Formation energy, lattice parameter a and density of crystals of space group P-6m2 that contain hydrogen

LDA calculations with VASP were performed for 6 crystals of space group P-6m2 that contain hydrogen, and the resulting formation energy, lattice parameter a and density are given in the table. It is known that LDA tends to give slightly smaller volumes than measured, and hence slightly high densities.

| crystal | formation energy (eV/atom) | a (Å) | density (g/cm³) |
|---|---|---|---|
| BaPbH4 | -0.1217 | 4.1417 | 7.11 |
| BaCaH4 | -0.5719 | 4.0906 | 3.72 |
| SrPbH4 | -0.1699 | 3.9838 | 6.88 |
| CaPbH4 | -0.1583 | 3.8442 | 6.36 |
| CaSnH4 | -0.1682 | 3.7805 | 4.42 |
| CaGeH4 | -0.0992 | 3.6224 | 3.61 |

Among the crystals listed, BaPbH4 exhibits the largest lattice parameter a, at 4.1417 Å, while CaGeH4 exhibits the smallest, at 3.6224 Å. As a general tendency, crystals whose density is higher also have a larger lattice parameter a.

One counterexample is found in CaPbH4, whose density is higher than that of BaCaH4 (6.36 g/cm³ against 3.72 g/cm³) while its lattice parameter a is smaller (3.8442 Å against 4.0906 Å). The series CaPbH4 3.8442 Å, SrPbH4 3.9838 Å, BaPbH4 4.1417 Å shows the lattice parameter a growing at each step as one element is replaced by the next heavier member of its group.